We calculated the mean nearest-neighbour distance and lattice parameter c of 12 crystals with the rutile structure with optB88-vdW in CP2K 2026.2. The results are collected in the table below.

```json
[
  {"crystal": "HfO2", "mean nearest-neighbour distance (Å)": 2.083, "c (Å)": 3.22},
  {"crystal": "WO2", "mean nearest-neighbour distance (Å)": 1.969, "c (Å)": 2.70},
  {"crystal": "MgF2", "mean nearest-neighbour distance (Å)": 2.011, "c (Å)": 3.13},
  {"crystal": "OsS2", "mean nearest-neighbour distance (Å)": 2.338, "c (Å)": 3.70},
  {"crystal": "PdF2", "mean nearest-neighbour distance (Å)": 2.100, "c (Å)": 3.56},
  {"crystal": "SiO2", "mean nearest-neighbour distance (Å)": 1.771, "c (Å)": 2.69},
  {"crystal": "GeO2", "mean nearest-neighbour distance (Å)": 1.907, "c (Å)": 2.93},
  {"crystal": "IrO2", "mean nearest-neighbour distance (Å)": 1.969, "c (Å)": 3.18},
  {"crystal": "SnO2", "mean nearest-neighbour distance (Å)": 2.091, "c (Å)": 3.26},
  {"crystal": "OsO2", "mean nearest-neighbour distance (Å)": 1.959, "c (Å)": 3.21},
  {"crystal": "RuO2", "mean nearest-neighbour distance (Å)": 1.957, "c (Å)": 3.14},
  {"crystal": "OsSe2", "mean nearest-neighbour distance (Å)": 2.479, "c (Å)": 3.91}
]
```

The lattice parameter c and the mean nearest-neighbour distance tend to rise together: a larger lattice parameter c usually goes with a larger mean nearest-neighbour distance. The tendency does not hold for OsO2 and MgF2. For OsO2, the lattice parameter c is 3.21 Å and the mean nearest-neighbour distance is 1.959 Å. For MgF2, they are 3.13 Å and 2.011 Å. So OsO2 has the larger lattice parameter c but the smaller mean nearest-neighbour distance. Among these crystals, the mean nearest-neighbour distance ranges from 1.771 Å for SiO2 to 2.479 Å for OsSe2. The series SiO2 1.771 Å, GeO2 1.907 Å, SnO2 2.091 Å differs in one element only, which moves down a group of the periodic table. Along the series the mean nearest-neighbour distance increases at every step.